For 6 crystals that contain beryllium, band gap, minimum optical phonon frequency, density and mean nearest-neighbour distance were calculated with r2SCAN using VASP. The results are tabulated below.

```
crystal       structure  band gap (eV)  min. optical phonon at Γ (cm⁻¹)  density (g/cm³)  mean nearest-neighbour distance (Å)
TaBe2       cubic Laves           0.00                            177.6             9.57                                2.435
HfBe2            P6/mmm           0.00                            376.1             8.35                                2.352
BeCu2       cubic Laves           0.00                           −149.5             6.38                                2.456
BeSnSb2           I-42d           0.28                             60.4             5.45                                2.561
MgBeCd2Te4         P3m1           1.74                             23.7             5.03                                2.683
ZrBeSi         P6_3/mmc           0.00                            183.2             4.89                                2.372
```

The highest minimum optical phonon frequency is found for HfBe2 and the lowest minimum optical phonon frequency for BeCu2, at 376.1 cm⁻¹ and −149.5 cm⁻¹. The mean nearest-neighbour distance and the minimum optical phonon frequency largely run against each other: a larger mean nearest-neighbour distance usually comes with a lower minimum optical phonon frequency. BeSnSb2 departs from this. Its mean nearest-neighbour distance is larger than that of BeCu2 (2.561 Å against 2.456 Å), yet its minimum optical phonon frequency is higher (60.4 cm⁻¹ against −149.5 cm⁻¹). Negative frequencies in the table denote imaginary modes, so the structure is not stable in this form.